The table below lists the band gaps of 9 crystals that contain scandium, calculated with mBJ in VASP 6.6.1. Prior to these calculations, all structures had been relaxed using PBEsol. The mean atomic mass is derived from the formula alone and does not come from the calculations.

```
crystal	structure	band gap (eV)	mean atomic mass (u)
Sc2AlN3	Immm	1.478	26.5
Sc3AlGaN5	Cm	1.644	30.2
YSc2Al2N5	Immm	1.540	30.3
Sc2GaN3	Immm	1.883	33.6
ScAl2InN4	R-3m	2.486	33.7
ScZnGaO4	Imma	4.798	34.9
Ca2ScTaO6	P4/mmm	3.289	40.2
Sc2InN3	Immm	2.050	41.1
Sr2ScTaO6	P4/mmm	2.591	49.7
```

Crystals with a higher mean atomic mass tend to have a larger band gap as well. Sc2InN3 and ScZnGaO4 run against this tendency. Sc2InN3 has the higher mean atomic mass of the two (41.1 u against 34.9 u), yet its band gap is smaller (2.050 eV against 4.798 eV). Of the crystals in the table, 3 contain oxygen. Their mean band gap is 3.559 eV, while that of the other crystals is 1.847 eV. For Sc2AlN3 1.478 eV, Sc2GaN3 1.883 eV, Sc2InN3 2.050 eV, which differ only by one element taken down its group, the band gap rises from each member to the next.